Using UPET with PET-MAD-S 1.6, we calculated the Debye temperature, longitudinal speed of sound and bulk modulus of 10 crystals of space group P6/mmm. The results are tabulated here.

| crystal | elastic Debye temperature (K) | longitudinal speed of sound (km/s) | bulk modulus (GPa) |
|---|---|---|---|
| VB2 | 1120.33 | 10.39 | 242 |
| HfB2 | 652.23 | 6.42 | 189 |
| Ti4Al3 | 593.27 | 7.41 | 108 |
| ThLaRu6B4 | 454.23 | 5.85 | 208 |
| SrCaPt10 | 276.24 | 4.13 | 167 |
| LaIr3Pb2 | 250.99 | 3.94 | 144 |
| Li2Ag | 247.28 | 3.51 | 33 |
| BaSb2 | 144.46 | 2.98 | 35 |
| SrHg2 | 136.83 | 2.35 | 32 |
| BaBi2 | 108.13 | 2.29 | 28 |

With 242 GPa, the bulk modulus of VB2 is the highest in the set. At the other end, BaBi2 has 28 GPa. Where the Debye temperature is higher, the bulk modulus is usually higher too.

For Ti4Al3 and SrCaPt10, the trend is reversed: 593.27 K against 276.24 K in Debye temperature, but 108 GPa against 167 GPa in bulk modulus, so the bulk modulus of Ti4Al3 is lower. LaIr3Pb2 and Li2Ag have nearly equal Debye temperatures (250.99 K and 247.28 K) but clearly different bulk moduli (144 GPa and 33 GPa). The 3 crystals that contain boron have a mean bulk modulus of 213 GPa, the others 78 GPa.